**Young's modulus and formation energy of crystals that contain silver**

Calculations with PBE in SIESTA give the Young's modulus and formation energy of the 11 crystals that contain silver listed here.

| crystal | Young's modulus (GPa) | formation energy (eV/atom) |
|---|---|---|
| AgWO3 (cubic perovskite) | 184 | -1.459 |
| Li2Cu2AgCl5 (C2/m) | 17 | -1.090 |
| FeAgAs (P4/nmm) | 102 | 0.086 |
| LiAg2 (cubic Laves) | 61 | -0.070 |
| Mg3ScAg4 (Im-3m) | 73 | -0.228 |
| InAg2Sn (Cmmm) | 17 | 0.062 |
| LiAg3I4 (C2/m) | 32 | -0.618 |
| MgSc3Ag4 (Im-3m) | 82 | -0.270 |
| Al3Ag (Cu3Au type) | 57 | 0.026 |
| LaAl3Ag2 (P6/mmm) | 125 | -0.385 |
| Ti3Ag (Cu3Au type) | 58 | 0.094 |

The Young's modulus does not follow the formation energy in any clear way for these crystals. On average, the Young's modulus is 37 GPa for the 3 crystals that contain lithium and 87 GPa for the rest.